Calculated outward shift of the neighbours, maximum shift of a host atom and defect formation energy for lanthanum vacancies in crystals that contain nickel

For 6 lanthanum vacancies in crystals that contain nickel, outward shift of the neighbours, maximum shift of a host atom and defect formation energy as calculated with PET-OMat-S using UPET.

\begin{tabular}{lrrrrr}
\hline
crystal & crystal structure & defect & mean outward shift of neighbours (Å) & max. shift of a host atom (Å) & defect formation energy (eV) \\
\hline
LaNi2B2C & I4/mmm & La vacancy, cell of 29 atoms & 0.022 & 0.07 & 4.3 \\
LaNi2Si & R-3m & La vacancy, cell of 31 atoms & -0.005 & 0.15 & 3.3 \\
La2MgNi2 & P4/mbm & La vacancy, cell of 29 atoms & 0.090 & 0.18 & 3.0 \\
La2Ni2Sn & P4/mbm & La vacancy, cell of 29 atoms & -0.099 & 0.24 & 3.1 \\
LaNi5 & P6/mmm & La vacancy, cell of 35 atoms & -0.087 & 0.30 & 4.5 \\
LaMgNi4 & F-43m & La vacancy, cell of 23 atoms & -0.179 & 0.81 & 2.6 \\
\hline
\end{tabular}

Of all entries, the La vacancy in LaMgNi4 has the largest maximum shift of a host atom and the La vacancy in LaNi2B2C the smallest maximum shift of a host atom, with 0.81 Å and 0.07 Å. Crystals with a larger outward shift of the neighbours mostly have a smaller maximum shift of a host atom. Against the trend, the La vacancy in La2MgNi2 has a larger outward shift of the neighbours than the La vacancy in LaNi2B2C, 0.090 Å against 0.022 Å, while its maximum shift of a host atom of 0.18 Å is larger than the 0.07 Å of the La vacancy in LaNi2B2C. Neutral defects only, with energies taken relative to the pure elements as the source and sink of atoms.